**Computed density and band gap of crystals that contain tin**

For 8 crystals that contain tin, the density and band gap given below were calculated with WC using GPAW. Only the mean atomic mass is taken from the formula. The other values are calculated.

| crystal | mean atomic mass (u) | density (g/cm³) | band gap (eV) |
|---|---|---|---|
| SnSiO4 (P-6m2) | 35 | 2.597 | 2.8 |
| HfSnO4 (Cmmm) | 60 | 8.087 | 2.3 |
| SnO2 (P4_2/nmc) | 50 | 7.356 | 1.0 |
| NbRhSn (half-Heusler) | 105 | 9.040 | 0.7 |
| KSnSb (P6_3mc) | 93 | 4.342 | 0.3 |
| MnPtSn (half-Heusler) | 123 | 10.646 | 0.0 |
| AuSn (P4/mmm) | 158 | 12.289 | 0.0 |
| Si2GeSn (Pmm2) | 62 | 4.291 | 0.0 |

The 3 crystals that contain oxygen have a mean band gap of 2.0 eV, the others one of 0.2 eV. A higher mean atomic mass tends to go with a smaller band gap in this table. NbRhSn and Si2GeSn go against this tendency: NbRhSn has the higher mean atomic mass (105 u against 62 u), yet its band gap, 0.7 eV, is larger than that of Si2GeSn, 0.0 eV.